Density, band gap, formation energy and mean nearest-neighbour distance computed for a set of crystals that contain carbon

Below are the density, band gap, formation energy and mean nearest-neighbour distance of 19 crystals that contain carbon. They were calculated with VASP 6.6.1, using r2SCAN+D3(BJ).

| crystal | structure | density (g/cm³) | band gap (eV) | formation energy (eV/atom) | mean nearest-neighbour distance (Å) |
|---|---|---|---|---|---|
| TeH2C6S2I2 | P-1 | 3.36 | 0.7 | 0.23 | 1.517 |
| Hf2CS2 | I4/mmm | 7.09 | 0.0 | -1.09 | 2.365 |
| CuC2N3 | Cmcm | 2.82 | 2.3 | 0.27 | 1.293 |
| C5Br4 | P2_1/c | 3.29 | 2.1 | 0.11 | 1.611 |
| SiC | R3m | 3.26 | 2.3 | -0.38 | 1.878 |
| GePb2C | P3m1 | 8.39 | 0.0 | 1.00 | 2.422 |
| CO2 | rutile | 1.80 | 7.2 | -1.35 | 1.167 |
| Si3GeC2O4 | C2 | 3.77 | 2.9 | -1.52 | 1.716 |
| AuC2N3 | Cmcm | 5.35 | 2.5 | 0.36 | 1.317 |
| Zr2CS2 | I4/mmm | 4.14 | 0.0 | -1.08 | 2.397 |
| Sn2CS2 | I4/mmm | 5.79 | 0.0 | 0.48 | 2.392 |
| Ge11C | P3m1 | 5.36 | 0.0 | 0.23 | 2.334 |
| GeSn2C | P3m1 | 6.14 | 0.0 | 0.64 | 2.320 |
| Se2C | Pbcn | 3.17 | 2.3 | 0.67 | 1.694 |
| SiC | Cmmm | 2.32 | 0.0 | 0.26 | 1.620 |
| LiC12 | P6/mmm | 2.28 | 0.0 | -0.10 | 1.495 |
| Se2C | R-3c | 3.19 | 2.4 | 0.67 | 1.694 |
| SnC | P6_3/mmc | 4.76 | 0.3 | 1.28 | 2.058 |
| Si3GeC4 | Pmm2 | 4.01 | 1.7 | -0.21 | 1.887 |

The largest mean nearest-neighbour distance was found for GePb2C, at 2.422 Å. The smallest mean nearest-neighbour distance belonged to CO2, at 1.167 Å. Crystals with a higher density mostly had a larger mean nearest-neighbour distance as well. AuC2N3 was an exception when compared with SiC (R3m). Its density was higher, 5.35 g/cm³ against 3.26 g/cm³, and yet its mean nearest-neighbour distance was smaller, 1.317 Å against 1.878 Å. GeSn2C and Zr2CS2 formed a further exception: GeSn2C had the higher density of the two (6.14 g/cm³ against 4.14 g/cm³), yet its mean nearest-neighbour distance of 2.320 Å was smaller than the 2.397 Å of Zr2CS2. A similar density did not mean a similar mean nearest-neighbour distance: AuC2N3 and Ge11C had 5.35 g/cm³ and 5.36 g/cm³, yet 1.317 Å and 2.334 Å.